Crystals of space group P-43m: mean nearest-neighbour distance and band gap

For 15 crystals of space group P-43m, the mean nearest-neighbour distance and band gap were calculated with r2SCAN in the unnamed plane-wave code and collected in the table below. No calculation was needed for the mean atomic mass, which followed from the formula.

| crystal | mean atomic mass (u) | mean nearest-neighbour distance (Å) | band gap (eV) |
|---|---|---|---|
| Mg3BeTe4 | 74.0 | 2.61 | 2.945 |
| Ga3AlN4 | 36.5 | 1.91 | 2.817 |
| ScGa3N4 | 38.8 | 1.98 | 2.802 |
| MgBe3Te4 | 70.2 | 2.52 | 2.526 |
| Zn3CdTe4 | 102.4 | 2.68 | 1.536 |
| Zn3HgTe4 | 113.4 | 2.68 | 1.091 |
| V4Fe4BiAs3 | 71.7 | 2.39 | 0.534 |
| AlIn3Sb4 | 107.3 | 2.75 | 0.517 |
| B4As3N | 35.3 | 1.85 | 0.305 |
| Zn3PbTe4 | 114.2 | 2.74 | 0.212 |
| Be4Te3O | 54.4 | 2.05 | 0.187 |
| Mn4Al4CoNi3Si4 | 42.2 | 2.41 | 0.000 |
| Ga3In5Ni4 | 84.8 | 2.57 | 0.000 |
| Ga3In5Pd4 | 100.7 | 2.68 | 0.000 |
| Ga3In5Pt4 | 130.3 | 2.68 | 0.000 |

AlIn3Sb4 came out with the largest mean nearest-neighbour distance (2.75 Å), while B4As3N had the smallest (1.85 Å). In most pairs of crystals, the one with the larger mean nearest-neighbour distance also had the higher mean atomic mass. Not every pair followed it. AlIn3Sb4 had a larger mean nearest-neighbour distance than Ga3In5Pt4 (2.75 Å against 2.68 Å), but a mean atomic mass of 107.3 u, which was lower than the 130.3 u of Ga3In5Pt4.